All values in the table were calculated with MACE-MPA-0 in MACE 0.3.16 and give the lattice parameter b, lattice parameter a and minimum optical phonon frequency of 7 crystals of space group Pmma that contain molybdenum.

```
crystal  b (Å)  a (Å)  min. optical phonon at Γ (cm⁻¹)
AgMo      2.68  4.677                              -51
NbMoN2    2.90  5.762                               67
NiMo      2.61  4.322                               51
AlMoN2    2.84  5.066                              126
IrMo      2.75  4.436                              104
CoMo      2.66  4.261                               62
RuMo      2.83  4.393                               95
```

- Where the lattice parameter a is larger, the lattice parameter b is mostly larger as well.
- Against this tendency, AgMo has a larger lattice parameter a than RuMo (4.677 Å and 4.393 Å) and still a smaller lattice parameter b (2.68 Å and 2.83 Å).
- Of all entries, NbMoN2 has the largest lattice parameter b and NiMo the smallest lattice parameter b, with 2.90 Å and 2.61 Å.

A negative entry corresponds to an imaginary phonon frequency, and hence to a structure that is not stable in this form.